**Mean nearest-neighbour distance and minimum direct gap of crystals that contain aluminium**

Here we report the mean nearest-neighbour distance and minimum direct gap for 13 crystals that contain aluminium, all calculated with revPBE using SIESTA.

\begin{tabular}{lrr}
\hline
crystal & mean nearest-neighbour distance (Å) & minimum direct gap (eV) \\
\hline
GaAlP2 (P-4m2) & 2.3998 & 1.824 \\
Al2SbAs (P-4m2) & 2.5791 & 0.790 \\
MgTiAl2O6 (R-3) & 1.9012 & 3.273 \\
AlGaO3 (R32) & 1.9277 & 3.625 \\
YAlN2 (P3m1) & 2.0033 & 2.307 \\
AlN (wurtzite) & 1.9079 & 4.095 \\
Al5Sb3As2 (I-4m2) & 2.6229 & 1.112 \\
AlBiO3 (P6\_3/mmc) & 2.0011 & 1.619 \\
Al3Ga2As3P2 (R3m) & 2.4528 & 1.038 \\
ScAlO3 (R32) & 1.9815 & 4.398 \\
LuAlO3 (P6\_3/mmc) & 1.9553 & 3.685 \\
AlP (zinc blende) & 2.3967 & 3.183 \\
GaAl3N4 (P3m1) & 1.9218 & 3.208 \\
\hline
\end{tabular}

The minimum direct gap and the mean nearest-neighbour distance tend to move in opposite directions: a larger minimum direct gap usually comes with a smaller mean nearest-neighbour distance. ScAlO3 breaks the pattern relative to MgTiAl2O6. Its minimum direct gap is larger (4.398 eV against 3.273 eV), while its mean nearest-neighbour distance is larger (1.9815 Å against 1.9012 Å). The table's largest mean nearest-neighbour distance belongs to Al5Sb3As2 (2.6229 Å), its smallest to MgTiAl2O6 (1.9012 Å).